For 14 crystals that contain barium, the density and mean nearest-neighbour distance were calculated with VASP at the rVV10 level. The results are given in the table. The mean atomic mass was determined from the formula of each crystal, not from the calculations.

```
crystal	structure	density (g/cm³)	mean nearest-neighbour distance (Å)	mean atomic mass (u)
Ba2Bi2Te5	P-3m1	6.08	3.300	147.85
BaIBr	half-Heusler	4.37	3.490	114.71
BaSnO2	P4mm	6.20	2.380	72.01
BaSnO2	Cmc2_1	5.96	2.263	72.01
Ba2NbBiO6	Pmm2	6.15	2.158	67.25
BaSi2	P4_332	4.12	2.783	64.50
BaSnO3	cubic perovskite	6.84	2.271	60.81
BaCaInRuO6	F-43m	5.87	2.172	48.93
BaTiO3	cubic perovskite	5.89	2.185	46.64
BaMoGeO6	P312	4.94	2.028	44.66
BaCaGaRuO6	F-43m	5.85	2.148	44.42
BaSiO3	cubic perovskite	6.23	2.082	42.68
BaCaAlRuO6	F-43m	5.53	2.106	40.15
BaCaRuBO6	F-43m	5.82	1.988	38.53
```

Of all entries, BaIBr has the largest mean nearest-neighbour distance and BaCaRuBO6 the smallest, with 3.490 Å and 1.988 Å respectively. The mean nearest-neighbour distance and the mean atomic mass are found to rise together in most cases. Not every pair fits. For BaSi2 the mean nearest-neighbour distance is 2.783 Å and the mean atomic mass is 64.50 u. For BaSnO2 (Cmc2_1) they are 2.263 Å and 72.01 u. The mean atomic mass of BaSi2 is lower, although its mean nearest-neighbour distance is larger.